**Table of volume per atom and density for crystals of space group Cmce**

Calculated here with PBE+D3(BJ) in VASP 6.6.1: volume per atom and density of 9 crystals of space group Cmce, one row per crystal. The mean atomic mass is not a calculated result but follows directly from the formula.

| crystal | volume per atom (Å³) | mean atomic mass (u) | density (g/cm³) |
|---|---|---|---|
| Mn2CrO6 | 10.97 | 29 | 4.336 |
| Mn2FeO6 | 10.88 | 29 | 4.439 |
| P | 17.64 | 31 | 2.916 |
| Cl | 28.94 | 35 | 2.034 |
| BaS2 | 29.54 | 67 | 3.774 |
| SnO | 17.47 | 67 | 6.404 |
| As | 21.71 | 75 | 5.730 |
| ZrTe2 | 29.47 | 115 | 6.505 |
| Sb | 29.58 | 122 | 6.835 |

At the top of the range sits Sb, with a volume per atom of 29.58 Å³. Mn2FeO6 is at the bottom with 10.88 Å³. As a rule, though with exceptions, the volume per atom is larger in crystals whose mean atomic mass is higher. Compared with Cl, SnO has a higher mean atomic mass, 67 u against 35 u, and nevertheless a smaller volume per atom, 17.47 Å³ against 28.94 Å³. Averaged over the 3 crystals that contain oxygen, the volume per atom is 13.11 Å³. The remaining crystals average 26.15 Å³.